### Crystals that contain tantalum compared by mean nearest-neighbour distance, density and electronic permittivity

For 6 crystals that contain tantalum, the following table gives the mean nearest-neighbour distance, density and electronic permittivity as calculated with PBEsol in the unnamed code. The mean atomic mass is included for reference and follows from the formula alone.

```
crystal                mean nearest-neighbour distance (Å)  density (g/cm³)  mean atomic mass (u)  electronic relative permittivity
TaIrGe (half-Heusler)                                2.581             14.0                148.60                             18.41
LaTa3O9 (Pnma)                                       1.998              8.7                 63.52                              5.67
LiTaNbAgO6 (R3)                                      1.974              7.0                 48.47                              6.17
KTaO3 (R-3)                                          2.074              5.9                 53.61                              3.59
Sc2TaNbO8 (P2)                                       1.946              5.9                 40.98                              5.29
Li3TaSe3S (R3m)                                      2.392              3.3                 58.84                              3.37
```

- As a rule of thumb, the mean nearest-neighbour distance tends to be larger where the mean atomic mass is higher. There are exceptions.
- Not every crystal fits, though. LaTa3O9 has a higher mean atomic mass than KTaO3 (63.52 u against 53.61 u), yet a smaller mean nearest-neighbour distance (1.998 Å against 2.074 Å).
- Looking down the mean nearest-neighbour distance column, the largest value belongs to TaIrGe (2.581 Å) and the smallest to Sc2TaNbO8 (1.946 Å).